Crystals of space group P2/m that contain iron: net spin moment per atom and formation energy

We calculated net spin moment per atom and formation energy for 7 crystals of space group P2/m that contain iron with PBEsol, running the unnamed code. The values follow.

| crystal | net moment per atom (μB) | formation energy (eV/atom) |
|---|---|---|
| Lu2Fe3Ru3Si4 | 0.34 | -0.6309 |
| FeNiP4 | 0.09 | -0.5701 |
| Cr3FeAs4 | 1.00 | -0.1445 |
| Fe3Ni4Pd3Pt2 | 1.16 | -0.0954 |
| Fe3Co2Ni7 | 1.30 | -0.0675 |
| MnFe4Ni5 | 1.46 | -0.0261 |
| MnFe5 | 1.87 | 0.0331 |

Broadly, formation energy rises with net spin moment per atom. An exception is Lu2Fe3Ru3Si4. Its net spin moment per atom, 0.34 μB, is larger than that of FeNiP4, 0.09 μB, but its formation energy, -0.6309 eV/atom, is lower than the -0.5701 eV/atom of FeNiP4. At the ends of the formation energy range stand Lu2Fe3Ru3Si4, with -0.6309 eV/atom, and MnFe5, with 0.0331 eV/atom.